For 20 crystals that contain silver, I calculated formation energy and volume per atom with PET-OMAD-S in UPET 0.3.1, and the table collects them. Keep in mind that the mean atomic mass is simply worked out from the formula.

| crystal | formation energy (eV/atom) | mean atomic mass (u) | volume per atom (Å³) |
|---|---|---|---|
| AgIrRu2 (Pmm2) | 0.41 | 125.6 | 14.2 |
| V3Ag (Cu3Au type) | 0.36 | 65.2 | 13.9 |
| TiAg (P-3m1) | 0.02 | 77.9 | 16.7 |
| CuAg2Sn (Pmm2) | 0.01 | 99.5 | 16.8 |
| InAg (R-3m) | 0.00 | 111.3 | 19.9 |
| CdAgIrSn (P2_1) | −0.02 | 132.8 | 18.2 |
| MgZn3Ag2 (Cmcm) | −0.04 | 72.7 | 15.8 |
| Mg2Cd3Ag3 (P-6m2) | −0.15 | 88.7 | 18.4 |
| InAgSe2 (I4/mcm) | −0.17 | 95.2 | 22.5 |
| CuAg3Ge2S6 (P1) | −0.25 | 60.4 | 20.6 |
| Y3ZnAg2 (P-3m1) | −0.35 | 91.3 | 22.6 |
| BaHfAg2Sb4 (P4mm) | −0.41 | 127.3 | 25.2 |
| Sc2GaAg (P4/mmm) | −0.49 | 66.9 | 18.8 |
| Sc3Ag2Ir (P-3m1) | −0.56 | 90.5 | 18.0 |
| Na4Ag4TeSe2S (I4mm) | −0.56 | 70.1 | 21.7 |
| AlAgS2 (I-42d) | −0.76 | 49.7 | 20.7 |
| Al2CuAgS4 (I-42m) | −0.77 | 44.2 | 19.3 |
| CsAg2I3 (Cmcm) | −0.78 | 121.6 | 38.8 |
| ScAlCuAgS4 (I-4) | −0.97 | 46.4 | 20.4 |
| CsKScAgCl6 (F-43m) | −1.80 | 53.8 | 27.0 |

There is a tendency for volume per atom and formation energy to move in opposite directions: where the volume per atom is larger, the formation energy is usually lower. Not every crystal follows the trend. For InAgSe2 the volume per atom is 22.5 Å³, larger than the 19.3 Å³ of Al2CuAgS4, and still its formation energy (−0.17 eV/atom) is higher than that of Al2CuAgS4 (−0.77 eV/atom).

There is also a mismatch between BaHfAg2Sb4 and ScAlCuAgS4. With 25.2 Å³, BaHfAg2Sb4 has a larger volume per atom than ScAlCuAgS4 at 20.4 Å³, and still the formation energy of BaHfAg2Sb4, −0.41 eV/atom, is higher than the −0.97 eV/atom found for ScAlCuAgS4. The largest volume per atom in the table belongs to CsAg2I3 at 38.8 Å³, and the smallest to V3Ag at 13.9 Å³.